The table below gathers 16 films that contain ruthenium and gives their net spin moment per atom, work function and density of states near the Fermi level, all calculated with PBEsol in VASP.

```json
[
  {"crystal": "CoRuSiGe(100)", "crystal structure": "–", "film": "14 Å, Ge at the surface", "net moment per atom (μB)": 0.1, "work function (eV)": 4.413, "DOS within 0.2 eV of the Fermi level (states/eV per atom)": 0.56},
  {"crystal": "Co3Ru3Si3Ge2Sn(100)", "crystal structure": "–", "film": "14 Å, Sn at the surface", "net moment per atom (μB)": 0.1, "work function (eV)": 4.250, "DOS within 0.2 eV of the Fermi level (states/eV per atom)": 0.57},
  {"crystal": "Al5Co4Ru(101)", "crystal structure": "–", "film": "11 Å, Al at the surface", "net moment per atom (μB)": 0.2, "work function (eV)": 4.179, "DOS within 0.2 eV of the Fermi level (states/eV per atom)": 0.65},
  {"crystal": "Al9Co8CuRu2(101)", "crystal structure": "–", "film": "11 Å, Cu at the surface", "net moment per atom (μB)": 0.2, "work function (eV)": 4.442, "DOS within 0.2 eV of the Fermi level (states/eV per atom)": 0.67},
  {"crystal": "Ga2Fe3Ru3(110)", "crystal structure": "–", "film": "8 Å, Ru at the surface", "net moment per atom (μB)": 0.9, "work function (eV)": 4.785, "DOS within 0.2 eV of the Fermi level (states/eV per atom)": 1.01},
  {"crystal": "FeRu4(10-10)", "crystal structure": "–", "film": "12 Å, Fe at the surface", "net moment per atom (μB)": 0.4, "work function (eV)": 4.875, "DOS within 0.2 eV of the Fermi level (states/eV per atom)": 1.13},
  {"crystal": "Fe2Ni2Ru(110)", "crystal structure": "–", "film": "8 Å, Ru at the surface", "net moment per atom (μB)": 1.4, "work function (eV)": 4.801, "DOS within 0.2 eV of the Fermi level (states/eV per atom)": 1.13},
  {"crystal": "Co2Ru(100)", "crystal structure": "–", "film": "9 Å, Co at the surface", "net moment per atom (μB)": 0.9, "work function (eV)": 4.615, "DOS within 0.2 eV of the Fermi level (states/eV per atom)": 1.27},
  {"crystal": "FeCoRu(010)", "crystal structure": "–", "film": "8 Å, Ru at the surface", "net moment per atom (μB)": 1.4, "work function (eV)": 5.080, "DOS within 0.2 eV of the Fermi level (states/eV per atom)": 1.32},
  {"crystal": "Fe3NiRu(100)", "crystal structure": "–", "film": "12 Å, Ru at the surface", "net moment per atom (μB)": 1.6, "work function (eV)": 4.805, "DOS within 0.2 eV of the Fermi level (states/eV per atom)": 1.41},
  {"crystal": "FeRu2Sn(110)", "crystal structure": "Heusler", "film": "4.3 Å", "net moment per atom (μB)": 0.7, "work function (eV)": 4.663, "DOS within 0.2 eV of the Fermi level (states/eV per atom)": 1.43},
  {"crystal": "V3CoRu2(110)", "crystal structure": "–", "film": "13 Å, Co at the surface", "net moment per atom (μB)": 0.2, "work function (eV)": 4.347, "DOS within 0.2 eV of the Fermi level (states/eV per atom)": 1.44},
  {"crystal": "Co3IrRu2(10-10)", "crystal structure": "P-3m1", "film": "4.5 Å", "net moment per atom (μB)": 0.8, "work function (eV)": 4.724, "DOS within 0.2 eV of the Fermi level (states/eV per atom)": 1.44},
  {"crystal": "Co2Rh2Ru(110)", "crystal structure": "I4/mmm", "film": "3.7 Å", "net moment per atom (μB)": 0.9, "work function (eV)": 5.006, "DOS within 0.2 eV of the Fermi level (states/eV per atom)": 1.52},
  {"crystal": "Co6Ru(100)", "crystal structure": "C2/m", "film": "11.7 Å", "net moment per atom (μB)": 1.3, "work function (eV)": 4.547, "DOS within 0.2 eV of the Fermi level (states/eV per atom)": 1.52},
  {"crystal": "CoRu3(100)", "crystal structure": "Imm2", "film": "5.3 Å", "net moment per atom (μB)": 0.3, "work function (eV)": 4.583, "DOS within 0.2 eV of the Fermi level (states/eV per atom)": 1.54}
]
```

A near tie in work function (4.547 eV for Co6Ru(100), 4.583 eV for CoRu3(100)) does not carry over to the net spin moment per atom, which is 1.3 μB for Co6Ru(100) and 0.3 μB for CoRu3(100). Broadly speaking, a larger work function goes hand in hand with a larger net spin moment per atom in this table. Not every crystal follows suit. Although FeRu4(10-10) exceeds Co6Ru(100) in work function, with 4.875 eV against 4.547 eV, its net spin moment per atom of 0.4 μB is smaller than that of Co6Ru(100), which is 1.3 μB. Also at odds with the trend are Co2Rh2Ru(110) and Fe2Ni2Ru(110). The work function of Co2Rh2Ru(110) is larger (5.006 eV against 4.801 eV for Fe2Ni2Ru(110)), and yet Fe2Ni2Ru(110) shows a net spin moment per atom of 1.4 μB while that of Co2Rh2Ru(110) is 0.9 μB, so it is Co2Rh2Ru(110) whose net spin moment per atom is smaller.